The outward shift of the neighbours, defect formation energy and maximum atomic spin moment below were calculated for 9 barium vacancies with PBEsol, using the unnamed plane-wave code.

```
crystal,crystal structure,defect,mean outward shift of neighbours (Å),defect formation energy (eV),max. spin moment of an atom (μB)
Ba2NbFeO6,P4/mmm,"Ba vacancy, cell of 29 atoms",0.041,6.441,3.02
BaMn2As2,I4/mmm,"Ba vacancy, cell of 24 atoms",-0.030,3.189,3.00
BaMnO3,cubic perovskite,"Ba vacancy, cell of 39 atoms",0.016,8.303,2.01
BaY2O4,spinel,"Ba vacancy, cell of 27 atoms",0.088,8.799,0.38
Ba3MgTaNbO9,P3m1,"Ba vacancy (site 1 of 3), cell of 29 atoms",0.029,9.333,0.25
Ba2CuO2F,R-3m,"Ba vacancy, cell of 41 atoms",0.372,6.001,0.21
Ba3ZrHf2O9,P4/mmm,"Ba vacancy (site 1 of 2), cell of 29 atoms",0.072,8.996,0.13
Ba2CaWO6,I4/m,"Ba vacancy, cell of 39 atoms",0.140,8.699,0.12
BaInBO3F2,P-62c,"Ba vacancy, cell of 47 atoms",0.133,10.953,0.07
```

The maximum atomic spin moment ranges from 0.07 μB for the Ba vacancy in BaInBO3F2 to 3.02 μB for the Ba vacancy in Ba2NbFeO6. Where the maximum atomic spin moment is larger, the outward shift of the neighbours is usually smaller. The Ba vacancy in Ba2NbFeO6 goes against this: its maximum atomic spin moment is larger than that of the Ba vacancy in BaMnO3 (3.02 μB against 2.01 μB), yet its outward shift of the neighbours is larger (0.041 Å against 0.016 Å). The Ba vacancy in Ba2CuO2F also deviates. Its maximum atomic spin moment of 0.21 μB is larger than the 0.07 μB of the Ba vacancy in BaInBO3F2, but its outward shift of the neighbours of 0.372 Å is larger than the 0.133 Å of the Ba vacancy in BaInBO3F2. The defects are neutral, and their energies are for atoms exchanged with the pure elements.